The table below lists the elastic constant C44, bulk modulus and minimum optical phonon frequency of 8 crystals of space group Pa-3 that contain selenium, which I calculated with PBEsol in VASP.

```json
[
  {"crystal": "PdSe2", "C44 (GPa)": 28, "bulk modulus (GPa)": 97.0, "min. optical phonon at Γ (cm⁻¹)": 62},
  {"crystal": "CuSe2", "C44 (GPa)": 34, "bulk modulus (GPa)": 79.3, "min. optical phonon at Γ (cm⁻¹)": 78},
  {"crystal": "FeSe2", "C44 (GPa)": 94, "bulk modulus (GPa)": 146.1, "min. optical phonon at Γ (cm⁻¹)": 144},
  {"crystal": "CdSe2", "C44 (GPa)": 21, "bulk modulus (GPa)": 58.6, "min. optical phonon at Γ (cm⁻¹)": 36},
  {"crystal": "RuSe2", "C44 (GPa)": 84, "bulk modulus (GPa)": 161.2, "min. optical phonon at Γ (cm⁻¹)": 135},
  {"crystal": "OsSe2", "C44 (GPa)": 95, "bulk modulus (GPa)": 181.8, "min. optical phonon at Γ (cm⁻¹)": 121},
  {"crystal": "NiSe2", "C44 (GPa)": 46, "bulk modulus (GPa)": 111.0, "min. optical phonon at Γ (cm⁻¹)": 97},
  {"crystal": "CoSe2", "C44 (GPa)": 69, "bulk modulus (GPa)": 129.6, "min. optical phonon at Γ (cm⁻¹)": 103}
]
```

- As a rule, though with some exceptions, I find a higher elastic constant C44 for crystals whose bulk modulus is higher.
- The tendency does not hold for PdSe2 and CuSe2. The bulk modulus of PdSe2 is higher (97.0 GPa, against 79.3 GPa for CuSe2). Its elastic constant C44 is lower (28 GPa, against 34 GPa).
- Of the crystals in the table, OsSe2 has the highest bulk modulus (181.8 GPa) and CdSe2 the lowest (58.6 GPa).